Table of formation energies for crystals that contain aluminium

For 15 crystals that contain aluminium I computed the formation energies with PBE. The calculations were carried out in Quantum ESPRESSO, and the table summarizes the results. The mean atomic mass is given for reference and comes from the chemical formula, not from any calculation.

```
crystal,structure,mean atomic mass (u),formation energy (eV/atom)
LaSc2AlO6,P3m1,35.2,-2.997
Sc3AlN4,Pmmm,27.2,-1.677
Al8P7N,R3m,27.9,-0.597
Al2GaAsP2,Cm,43.4,-0.511
TiAl2,Cmmm,33.9,-0.437
AlNi12Si2Ge,I4/mmm,53.8,-0.396
AlNiCuRh,F-43m,63.0,-0.354
AlGaIn2As4,Pmm2,78.3,-0.310
Al2In2SbAs2P,P1,73.3,-0.297
Al3Ga3As5N,Pmm2,56.6,-0.292
AlW2Si3,P4mm,79.8,-0.290
Al2In3SbAs4,R3m,82.0,-0.247
AlGa3Sb3P,Cm,79.1,-0.203
Al4B4As3P5,P3m1,33.2,-0.142
AlCuAg4,Pm,87.0,0.005
```

Of the crystals in the table, AlCuAg4 has the highest formation energy, 0.005 eV/atom, and LaSc2AlO6 has the lowest, −2.997 eV/atom. The formation energy and the mean atomic mass broadly go together in this table. A higher formation energy usually comes with a higher mean atomic mass. This does not hold for Al4B4As3P5 and AlNiCuRh. Although Al4B4As3P5 has the higher formation energy (−0.142 eV/atom against −0.354 eV/atom), its mean atomic mass (33.2 u) is lower than that of AlNiCuRh (63.0 u).